Using the unnamed code and r2SCAN+rVV10, the Fermi velocity and density of states near the Fermi level were calculated for 8 crystals that contain oxygen. The results are tabulated below.

```json
[
  {"crystal": "MoGeO2", "structure": "R-3m", "mean Fermi velocity (×10⁵ m/s)": 6.6, "DOS within 0.2 eV of the Fermi level (states/eV per atom)": 0.321},
  {"crystal": "ZnCuO2", "structure": "P4mm", "mean Fermi velocity (×10⁵ m/s)": 5.7, "DOS within 0.2 eV of the Fermi level (states/eV per atom)": 0.206},
  {"crystal": "PdIrO2", "structure": "R-3m", "mean Fermi velocity (×10⁵ m/s)": 4.4, "DOS within 0.2 eV of the Fermi level (states/eV per atom)": 0.207},
  {"crystal": "CO2", "structure": "fluorite", "mean Fermi velocity (×10⁵ m/s)": 4.1, "DOS within 0.2 eV of the Fermi level (states/eV per atom)": 0.630},
  {"crystal": "PdRuO2", "structure": "R-3m", "mean Fermi velocity (×10⁵ m/s)": 3.1, "DOS within 0.2 eV of the Fermi level (states/eV per atom)": 0.757},
  {"crystal": "NiO2", "structure": "fluorite", "mean Fermi velocity (×10⁵ m/s)": 2.8, "DOS within 0.2 eV of the Fermi level (states/eV per atom)": 0.739},
  {"crystal": "NiAgO2", "structure": "R-3m", "mean Fermi velocity (×10⁵ m/s)": 2.6, "DOS within 0.2 eV of the Fermi level (states/eV per atom)": 0.415},
  {"crystal": "SrGeCO", "structure": "P3m1", "mean Fermi velocity (×10⁵ m/s)": 2.0, "DOS within 0.2 eV of the Fermi level (states/eV per atom)": 0.932}
]
```

A higher Fermi velocity usually goes with a lower density of states near the Fermi level in this table. One departure concerns PdRuO2 and NiAgO2. The Fermi velocity is 3.1 ×10⁵ m/s for PdRuO2 and 2.6 ×10⁵ m/s for NiAgO2, while the density of states near the Fermi level is 0.757 states/eV per atom and 0.415 states/eV per atom respectively, so the density of states near the Fermi level of PdRuO2 is higher despite the higher Fermi velocity. The Fermi velocity is highest for MoGeO2 and lowest for SrGeCO, with values of 6.6 ×10⁵ m/s and 2.0 ×10⁵ m/s respectively.